### Formation energy and mean nearest-neighbour distance computed for crystals that contain antimony

The table lists 12 crystals that contain antimony with their formation energy and mean nearest-neighbour distance. Every value comes from my LDA calculations in CP2K.

| crystal | structure | formation energy (eV/atom) | mean nearest-neighbour distance (Å) |
|---|---|---|---|
| AlGa4In3Sb8 | Pm | −0.112 | 2.66 |
| In4SbAs2P | R3m | −0.159 | 2.61 |
| Mg6SnSb | Amm2 | −0.073 | 3.03 |
| InGeSbTe4 | R3m | −0.161 | 2.94 |
| AlSb | I-4m2 | 0.046 | 2.79 |
| B2SbAs3 | P-3m1 | 0.240 | 2.09 |
| Ca2GaSb | Amm2 | −0.780 | 2.92 |
| AlSbTeSe2 | R3m | −0.382 | 2.72 |
| AlGa2In3Sb4P2 | C2 | −0.164 | 2.55 |
| AlIn3Sb3As | R3m | −0.146 | 2.62 |
| TiCoSb | half-Heusler | −0.688 | 2.50 |
| Ga2GeSb2Te7 | P3m1 | −0.126 | 2.88 |

The mean nearest-neighbour distance ranges from 2.09 Å for B2SbAs3 up to 3.03 Å for Mg6SnSb. Mean nearest-neighbour distance and formation energy don't seem to be connected here in any obvious way. Take InGeSbTe4 and Ca2GaSb: the mean nearest-neighbour distance hardly differs (2.94 Å against 2.92 Å), while the formation energy goes from −0.161 eV/atom to −0.780 eV/atom.